**Calculated volume per atom, lattice parameter b, formation energy and lattice parameter c of crystals of space group Cmc2_1 that contain oxygen**

For 6 crystals of space group Cmc2_1 that contain oxygen, the volume per atom, lattice parameter b, formation energy and lattice parameter c listed here were calculated with PBEsol, using ABINIT.

| crystal | volume per atom (Å³) | b (Å) | formation energy (eV/atom) | c (Å) |
|---|---|---|---|---|
| Si2N2O | 11.961 | 5.52 | -1.77 | 4.8646 |
| Na2SiO3 | 12.853 | 6.09 | -2.40 | 4.8112 |
| Ge2N2O | 13.866 | 5.79 | -0.65 | 5.1285 |
| Na2GeO3 | 13.888 | 6.25 | -1.82 | 4.9114 |
| Na2VO3 | 13.921 | 6.29 | -2.11 | 4.8823 |
| Ti2N2O | 16.227 | 5.98 | -1.92 | 5.4228 |

Where the volume per atom is larger, the lattice parameter c is usually larger too. One exception is Na2VO3: its volume per atom is larger than that of Ge2N2O (13.921 Å³ against 13.866 Å³), yet its lattice parameter c, 4.8823 Å, is smaller than that of Ge2N2O, 5.1285 Å. On average, the lattice parameter c is 4.8683 Å for the 3 crystals that contain sodium, against 5.1386 Å for the rest. Of the crystals listed, Ti2N2O has the largest lattice parameter c, 5.4228 Å, and Na2SiO3 the smallest, 4.8112 Å.